Net spin moment per atom, formation energy and volume per atom of crystals that contain manganese from calculation

Below are the calculated net spin moment per atom, formation energy and volume per atom of 8 crystals that contain manganese. All values come from PBE calculations in VASP. PBE usually gives volumes slightly larger than measured, and so densities slightly too low.

```
crystal     structure  net moment per atom (μB)  formation energy (eV/atom)  volume per atom (Å³)
Mn2B2C           Cmcm                      0.96                        0.08                   8.0
Sr2MnAuGe2       Pnma                      0.00                       -0.42                  23.5
Sr3MnP3          Cmce                      0.00                       -0.93                  26.3
Ti6Mn6B         Fd-3m                      0.30                       -0.18                  13.4
MnSe2O6        P2_1/c                      0.33                       -1.09                  14.6
Mn2Al4NiHg       Pmmm                      0.53                       -0.15                  14.4
BaMn9As5     P6_3/mmc                      1.25                       -0.21                  15.9
La2MnZn4Pb       Cmcm                      0.00                       -0.29                  22.5
```

The net spin moment per atom and the volume per atom tend to run in opposite directions: a larger net spin moment per atom usually comes with a smaller volume per atom. The tendency fails for BaMn9As5 and Ti6Mn6B. Although BaMn9As5 has the larger net spin moment per atom, 1.25 μB against 0.30 μB, its volume per atom of 15.9 Å³ is larger than the 13.4 Å³ of Ti6Mn6B.